# Calculated mean nearest-neighbour distance and surface energy for films with (0001) faces

The table below lists mean nearest-neighbour distance and surface energy for 11 films with (0001) faces, all calculated with PET-MAD-S 1.6 in UPET 0.3.1.

| crystal | crystal structure | film | mean nearest-neighbour distance (Å) | surface energy (J/m²) |
|---|---|---|---|---|
| NaBi3(0001) | P6_3/mmc | 8.4 Å | 3.337 | 0.2 |
| Li(0001) | R-3m | 22.3 Å | 3.062 | 0.5 |
| Au(0001) | P6_3/mmc | 16.7 Å | 2.917 | 0.8 |
| Al(0001) | hcp | 4.7 Å | 2.816 | 0.8 |
| Ti(0001) | hcp | 13.7 Å | 2.794 | 2.2 |
| Rh(0001) | hcp | 6.6 Å | 2.646 | 2.4 |
| TaGe2(0001) | P6_222 | 6.7 Å | 2.622 | 1.7 |
| Ru(0001) | hcp | 8.6 Å | 2.576 | 2.7 |
| WSi2(0001) | P6_222 | 6.6 Å | 2.554 | 2.0 |
| VSi2(0001) | P6_222 | 10.6 Å | 2.458 | 2.3 |
| Pt2Si3(0001) | P6_3/mmc | 12.1 Å | 2.414 | 1.2 |

In most cases the crystal with the higher surface energy has the smaller mean nearest-neighbour distance. Not every pair follows it. For Rh(0001) the surface energy is 2.4 J/m² and for Pt2Si3(0001) it is 1.2 J/m², but the mean nearest-neighbour distance of Rh(0001) (2.646 Å) is larger than that of Pt2Si3(0001) (2.414 Å). Ru(0001) comes out with the highest surface energy, 2.7 J/m². The lowest surface energy belongs to NaBi3(0001), at 0.2 J/m².